Listed below are 8 films that contain germanium with their electron affinity and band gap. All values were calculated with HISS, using the unnamed code. The structures used here were relaxed in advance at the HSE06 level.

| crystal | crystal structure | film | electron affinity (eV) | band gap (eV) |
|---|---|---|---|---|
| GeO2(10-11) | P3_121 | 3.4 Å | 5.61 | 3.0 |
| Ag2GeTeS2(010) | Imm2 | 5.9 Å | 4.23 | 1.6 |
| Ga2GeTe(110) | I-42d | 12.6 Å | 3.83 | 1.3 |
| In2GeTe(110) | I-42d | 4.5 Å | 3.54 | 2.0 |
| GeN2(001) | Pa-3 | 4.7 Å | 3.13 | 2.9 |
| Ca2Ge3O8(110) | C2/m | 15.4 Å | 2.74 | 5.8 |
| SrGeF6(110) | Fm-3m | 5.9 Å | 2.42 | 8.6 |
| K2Ge2Pb2O7(10-10) | P-3 | 15.0 Å | 1.84 | 4.2 |

On the whole, the band gap is smaller where the electron affinity is larger. GeO2(10-11) goes against this. Its electron affinity is larger than that of Ga2GeTe(110) (5.61 eV against 3.83 eV), yet its band gap is larger (3.0 eV against 1.3 eV).